### Volume per atom, density and formation energy of crystals of space group R-3m

For 13 crystals of space group R-3m, I calculated volume per atom, density and formation energy with LDA in CP2K 2026.2, and the table collects them. Keep in mind that the mean atomic mass is simply worked out from the formula. Volumes calculated with LDA typically run slightly small, which pushes the densities slightly high.

| crystal | volume per atom (Å³) | mean atomic mass (u) | density (g/cm³) | formation energy (eV/atom) |
|---|---|---|---|---|
| Hg6As3P | 24.951 | 145.93 | 9.712 | 0.33 |
| Cd6As3P | 24.429 | 93.02 | 6.323 | 0.17 |
| Cd6BiAs3 | 25.167 | 110.82 | 7.312 | 0.16 |
| GaIn3H12 | 15.231 | 26.64 | 2.905 | 0.15 |
| Zn6As3P | 18.858 | 64.80 | 5.706 | 0.07 |
| ZnCu | 12.063 | 64.46 | 8.874 | −0.08 |
| Ni3Pb2Se2 | 17.370 | 106.92 | 10.221 | −0.20 |
| AgBiSe2 | 23.305 | 118.70 | 8.458 | −0.22 |
| ZrSn3Te8 | 30.863 | 122.35 | 6.583 | −0.26 |
| MgZnSe2 | 19.076 | 61.91 | 5.389 | −0.79 |
| ScGaN2 | 10.068 | 35.67 | 5.884 | −1.35 |
| La2GeBr2 | 31.561 | 102.05 | 5.369 | −1.70 |
| Mg3ZnO4 | 9.301 | 25.29 | 4.514 | −2.53 |

There is a tendency for mean atomic mass and density to rise together: where the mean atomic mass is higher, the density is usually higher too. Not every crystal follows the trend. For ZrSn3Te8 the mean atomic mass is 122.35 u, higher than the 64.46 u of ZnCu, and still its density (6.583 g/cm³) is lower than that of ZnCu (8.874 g/cm³).

More room per atom is the whole story here. ZrSn3Te8 has 30.863 Å³ per atom and ZnCu only 12.063 Å³, so even with heavier atoms ZrSn3Te8 ends up less dense. Each heavier member of the group gives a larger value of density: Zn6As3P 5.706 g/cm³, Cd6As3P 6.323 g/cm³, Hg6As3P 9.712 g/cm³. Ni3Pb2Se2 has the highest density here (10.221 g/cm³), and GaIn3H12 the lowest (2.905 g/cm³). The mean atomic mass of Zn6As3P (64.80 u) is close to that of ZnCu (64.46 u). Their density, however, is 5.706 g/cm³ and 8.874 g/cm³ respectively.